## Computed band gaps of crystals that contain nitrogen

Below you find the band gaps for 7 crystals that contain nitrogen. The numbers are calculated values. We used PBE+U in VASP 6.6.1. The crystal structures were relaxed beforehand with a different method, PBE. The column for mean atomic mass needs no calculation. The formula gives it directly. Keep in mind that these calculations do not show whether every crystal here can be made. Some of them exist only on paper.

| crystal | structure | mean atomic mass (u) | band gap (eV) |
|---|---|---|---|
| Sc2Mn2N3Cl3 | P-6m2 | 34.8 | 0.00 |
| Mn2In2N3Cl3 | P-6m2 | 48.8 | 0.00 |
| Y2Mn2N3Cl3 | P-6m2 | 43.6 | 0.00 |
| Ti2N2O | Cc | 27.9 | 1.75 |
| ZnGeN2 | Pna2_1 | 41.5 | 1.94 |
| MnSiN2 | Pna2_1 | 27.8 | 2.87 |
| ZnSiN2 | P2_1/c | 30.4 | 3.17 |

The mean band gap is 0.00 eV for the 3 crystals that contain chlorine. It is 2.43 eV for all the others. In most cases a higher mean atomic mass goes with a smaller band gap. Take ZnGeN2 and Sc2Mn2N3Cl3. The mean atomic mass of ZnGeN2 is higher, 41.5 u against 34.8 u. But its band gap is larger, 1.94 eV against 0.00 eV.